The volume per atom and density shown for these 12 crystals that contain sulfur are calculated values, obtained with PBE in VASP 6.6.1. Unlike the other columns, the mean atomic mass comes straight from the formula rather than from the calculations.

| crystal | volume per atom (Å³) | mean atomic mass (u) | density (g/cm³) |
|---|---|---|---|
| Li3SiS6 (Fm-3m) | 19.8 | 24.1 | 2.03 |
| MgAlPS4 (I-4) | 23.0 | 30.1 | 2.17 |
| BeS (CsCl type) | 12.2 | 20.5 | 2.80 |
| MgZn2S3 (P3m1) | 21.1 | 41.9 | 3.29 |
| Zn2S (P3_121) | 26.9 | 54.3 | 3.35 |
| CdS2O2 (I4/mmm) | 17.9 | 41.7 | 3.88 |
| Zn4SeS3 (I-42m) | 21.0 | 54.6 | 4.32 |
| Cd4SeS3 (P6_3mc) | 27.0 | 78.1 | 4.80 |
| HfTi2S4 (P-1) | 18.2 | 57.5 | 5.25 |
| In2S (P-1) | 26.6 | 87.2 | 5.45 |
| ZrIn2S2 (Cmmm) | 22.4 | 77.0 | 5.70 |
| W2S (P6/mmm) | 16.8 | 133.2 | 13.21 |

Where the mean atomic mass is higher, the density is usually higher too. The rule does not hold for every pair. Li3SiS6 has a higher mean atomic mass than BeS (24.1 u against 20.5 u), yet a lower density (2.03 g/cm³ against 2.80 g/cm³). Density is mean atomic mass over volume per atom. For Li3SiS6 the volume term wins: its atoms take up 19.8 Å³ each against 12.2 Å³ for BeS, which more than offsets their greater mass and makes it the less dense of the two. Li3SiS6 has the lowest density in the set, 2.03 g/cm³, while that of W2S is the highest, at 13.21 g/cm³. PBE usually gives volumes slightly larger than measured, and so densities slightly too low.